**Calculated transverse speed of sound, elastic constant C12 and elastic constant C33 of crystals of three elements**

Each row is one of 20 crystals of three elements, and the columns give its transverse speed of sound, elastic constant C12 and elastic constant C33 as calculated with SevenNet-0 using SevenNet.

\begin{tabular}{lrrrr}
\hline
crystal & structure & transverse speed of sound (km/s) & C12 (GPa) & C33 (GPa) \\
\hline
Ta2CO & P-6m2 & 1.924 & 139 & 490.80 \\
TiWC & P3m1 & 3.008 & 143 & 392.43 \\
Zr4C3O & R-3m & 3.935 & 156 & 344.86 \\
Zr3HfO8 & R-3m & 3.670 & 152 & 314.95 \\
AlInO3 & R3m & 3.705 & 144 & 283.92 \\
ScGaO3 & R32 & 3.944 & 154 & 271.88 \\
NiCuRh & I4mm & 2.610 & 125 & 256.36 \\
NiP2O6 & P-31m & 4.357 & 125 & 250.02 \\
MgAuPt4 & P-6 & 1.410 & 158 & 243.47 \\
Ni3RuSi4 & R3 & 2.247 & 148 & 235.19 \\
Mg6CdO7 & I4/mmm & 4.244 & 87 & 234.30 \\
Zn4CdO5 & R3m & 2.318 & 93 & 207.98 \\
Al2CuAg & P-6m2 & 1.801 & 83 & 174.62 \\
Sr2Pt3O8 & R-3m & 2.208 & 117 & 151.12 \\
GdPtBi & P4\_2/mmc & 1.339 & 89 & 138.96 \\
La5YO9 & P3m1 & 1.939 & 123 & 127.73 \\
Al3As2P & I-4m2 & 3.317 & 40 & 109.33 \\
Ga3SbP2 & P3m1 & 2.183 & 42 & 105.34 \\
Ba2Pt3O8 & R-3m & 1.588 & 89 & 103.60 \\
Ce2TeS2 & P-3m1 & 1.898 & 48 & 65.69 \\
\hline
\end{tabular}

There is a clear tendency in the table. Crystals whose elastic constant C33 is higher usually have an elastic constant C12 that is higher. Not every pair follows this. For Ta2CO and MgAuPt4 the elastic constant C33 is 490.80 GPa and 243.47 GPa, and the elastic constant C12 is 139 GPa and 158 GPa, so Ta2CO has the higher elastic constant C33 but the lower elastic constant C12. Mg6CdO7 is another exception: its elastic constant C33 is higher than that of La5YO9 (234.30 GPa against 127.73 GPa), yet its elastic constant C12 is lower (87 GPa against 123 GPa). Ni3RuSi4 and Mg6CdO7 have nearly the same elastic constant C33 (235.19 GPa and 234.30 GPa), but their elastic constant C12 differs clearly: 148 GPa against 87 GPa.